## Calculated band gap and mean nearest-neighbour distance of crystals that contain gallium

For 14 crystals that contain gallium, the band gap and mean nearest-neighbour distance were obtained from r2SCAN calculations in the unnamed code and are collected in the following table. The mean atomic mass is included for reference and is derived from the chemical formula rather than from the calculations.

```
crystal         structure  band gap (eV)  mean atomic mass (u)  mean nearest-neighbour distance (Å)
Ca3Ga8               Immm            0.0                  61.6                                 2.69
GaNi            CsCl type            0.0                  64.2                                 2.49
TiGa2Ag             I-4m2            0.0                  73.8                                 2.73
ZnGaAuSe3              Cm            0.0                  94.8                                 2.44
GaInAs2              R-3m            0.0                  83.6                                 2.72
GaHgTeSe           P4/mmm            0.0                 119.2                                 2.90
GaAuTeSe       I2_12_12_1            0.0                 118.3                                 2.56
MnGaNiRh             Pmmm            0.0                  71.6                                 2.56
GaInAg2TeSe3           P1            0.6                  95.6                                 2.53
La2Sc2Ga2InN7        Imm2            0.8                  51.4                                 2.21
YScAlGaN4              Cm            1.9                  35.8                                 2.01
ScGa5N6              P3m1            2.5                  39.8                                 1.96
Ba2Sc3GaO8             P3            3.7                  43.4                                 2.04
Ba2TaGaO6           Fm-3m            4.5                  62.1                                 2.17
```

Crystals with a larger band gap tend to have a smaller mean nearest-neighbour distance. Contrary to this tendency, GaInAg2TeSe3 has a larger band gap than ZnGaAuSe3 (0.6 eV against 0.0 eV), while its mean nearest-neighbour distance is larger (2.53 Å against 2.44 Å).